## Table of maximum shift of a host atom, outward shift of the neighbours and defect formation energy for point defects in crystals that contain cadmium

We calculated the maximum shift of a host atom, outward shift of the neighbours and defect formation energy of 10 point defects in crystals that contain cadmium with LDA, using the unnamed plane-wave code, and collected the results in this table.

<table>
<tr><th>crystal</th><th>crystal structure</th><th>defect</th><th>max. shift of a host atom (Å)</th><th>mean outward shift of neighbours (Å)</th><th>defect formation energy (eV)</th></tr>
<tr><td>CdPbTe2</td><td>R-3m</td><td>Cd-on-Te antisite, cell of 28 atoms</td><td>0.12</td><td>−0.01</td><td>1.58</td></tr>
<tr><td>MgSc4Al2Cd</td><td>R-3m</td><td>Sc-on-Cd antisite, cell of 32 atoms</td><td>0.09</td><td>0.04</td><td>1.09</td></tr>
<tr><td>Zn3BeCd4Te8</td><td>Pm</td><td>Zn-on-Cd antisite (site 2 of 4), cell of 32 atoms</td><td>0.16</td><td>−0.13</td><td>−0.12</td></tr>
<tr><td>Cd7Te2S5</td><td>R3m</td><td>Cd vacancy (site 2 of 7), cell of 41 atoms</td><td>0.51</td><td>−0.18</td><td>2.90</td></tr>
<tr><td>ZnCd3Te4</td><td>P-43m</td><td>Cd-on-Zn antisite, cell of 32 atoms</td><td>0.15</td><td>0.15</td><td>0.03</td></tr>
<tr><td>MgCdS2</td><td>P3m1</td><td>S vacancy (next to 1 Cd and 3 Mg), cell of 35 atoms</td><td>0.82</td><td>−0.25</td><td>3.69</td></tr>
<tr><td>Zn2CdHg2Te5</td><td>Cm</td><td>Hg-on-Zn antisite (site 2 of 2), cell of 30 atoms</td><td>0.17</td><td>0.15</td><td>0.52</td></tr>
<tr><td>Mg3Cd5Te6Se2</td><td>R3m</td><td>Mg-on-Cd antisite (site 2 of 5), cell of 48 atoms</td><td>0.02</td><td>−0.02</td><td>−0.96</td></tr>
<tr><td>YInCdO4</td><td>R3m</td><td>In vacancy, cell of 27 atoms</td><td>0.41</td><td>0.34</td><td>8.45</td></tr>
<tr><td>Be5CdO6</td><td>Cm</td><td>O vacancy (site 5 of 6), cell of 35 atoms</td><td>0.51</td><td>0.08</td><td>6.31</td></tr>
</table>

The largest outward shift of the neighbours in the table belongs to the In vacancy in YInCdO4, at 0.34 Å, and the smallest outward shift of the neighbours belongs to the S vacancy in MgCdS2, at −0.25 Å. For this set, the maximum shift of a host atom and the outward shift of the neighbours look largely unrelated. The defect energies are for neutral defects, with atoms taken from or given to the pure elements.